**A comparison of volume per atom, effective hole mass and effective electron mass across crystals of four elements**

The table below collects the volume per atom, effective hole mass and effective electron mass of 7 crystals of four elements, all of which were calculated with r2SCAN in VASP.

```
crystal      structure  volume per atom (Å³)  hole mass (mₑ)  electron mass (mₑ)
Mg2Cd3HgTe6         C2                34.776            0.27                0.12
AlGa2InS6           R3                18.892            0.65                0.13
Zn3CdSeS3         Amm2                21.731            0.40                0.17
ScGaIn2O6           R3                11.755            1.66                0.29
Ba2ScNbO6         Pmm2                14.171            1.68                0.98
LuYAl2O6           R32                 9.988            0.94                1.14
ZrTiCo2Sb2       P-4m2                17.703            1.13                1.81
```

Within this set, ZrTiCo2Sb2 has the largest effective electron mass, at 1.81 mₑ, whereas Mg2Cd3HgTe6 has the smallest effective electron mass, at 0.12 mₑ. Looking across the table, the volume per atom is mostly smaller where the effective electron mass is larger, even if this does not hold for every pair of crystals. An exception can be seen in ZrTiCo2Sb2 compared with ScGaIn2O6, since ZrTiCo2Sb2 has a larger effective electron mass (1.81 mₑ as opposed to 0.29 mₑ) but a larger volume per atom (17.703 Å³ as opposed to 11.755 Å³).